A comparison of densities of states near the Fermi level among crystals of three elements

Using LAK calculations run in VASP, the densities of states near the Fermi level were determined for 11 crystals of three elements. The results are shown below. The geometries were taken from an earlier relaxation with rev-vdW-DF2. Unlike the other columns, the mean atomic mass does not come from the calculations. It is fixed by the formula of each crystal.

| crystal | structure | DOS within 0.2 eV of the Fermi level (states/eV per atom) | mean atomic mass (u) |
|---|---|---|---|
| Ge2Sb2O5 | P-3m1 | 0.073 | 52.1 |
| VPtS4 | P2/m | 0.364 | 62.4 |
| SiPbSb2 | R3m | 0.230 | 119.7 |
| TaWSe4 | P-6m2 | 0.396 | 113.4 |
| CuGeO2 | P4/nmm | 0.255 | 42.0 |
| SiPbBi2 | R3m | 0.426 | 163.3 |
| Cu3GeO4 | Cm | 0.472 | 40.9 |
| CrFeI4 | Cm | 0.604 | 102.6 |
| CuPbO2 | P4/nmm | 0.243 | 75.7 |
| CuSn3O4 | P4mm | 0.191 | 60.5 |
| TaWS4 | P-6m2 | 0.368 | 82.2 |

The density of states near the Fermi level ranges from 0.073 states/eV per atom for Ge2Sb2O5 to 0.604 states/eV per atom for CrFeI4. No clear relation between the mean atomic mass and the density of states near the Fermi level is apparent in this table.